Computed density and mean nearest-neighbour distance for a set of crystals that contain tellurium

For 12 crystals that contain tellurium, the density and mean nearest-neighbour distance are given in the following table. The values were obtained from calculations with SevenNet-l3i5 in SevenNet 0.13.0. The mean atomic mass in the table is not a result of the calculations. It follows directly from the formula.

```
crystal,structure,density (g/cm³),mean atomic mass (u),mean nearest-neighbour distance (Å)
Li2GeTeO6,R3,5.25,31,1.9257
MgTe,zinc blende,3.64,76,2.8225
NaLiY2Te4,Cm,4.86,90,3.0108
MgZn4Te5,R3m,5.02,92,2.6921
Zn5SnTe6,P3m1,5.31,101,2.7070
CuPtTeS,I-4m2,9.30,105,2.4731
AgSbTeSe,I-4m2,6.85,109,2.8878
Te3Se,Im-3m,6.42,115,3.1019
GeBi2Te2Se2,Imm2,6.76,129,2.8223
HgZnTe2,P-4m2,6.55,130,2.7375
HgCdTe2,R3m,6.43,142,2.8744
ZnHgPb6Te8,P2/m,7.60,158,2.9967
```

A higher density mostly goes with a higher mean atomic mass in this table, but not in every case. The trend does not hold everywhere. Compared with HgCdTe2, CuPtTeS has a higher density (9.30 g/cm³ against 6.43 g/cm³), but its mean atomic mass is lower (105 u against 142 u).

Density is mean atomic mass divided by volume per atom. HgCdTe2 has the heavier atoms, but its volume per atom of 36.70 Å³ exceeds the 18.66 Å³ of CuPtTeS, and this makes HgCdTe2 the less dense crystal. The highest density in the table is found for CuPtTeS (9.30 g/cm³), and the lowest density for MgTe (3.64 g/cm³).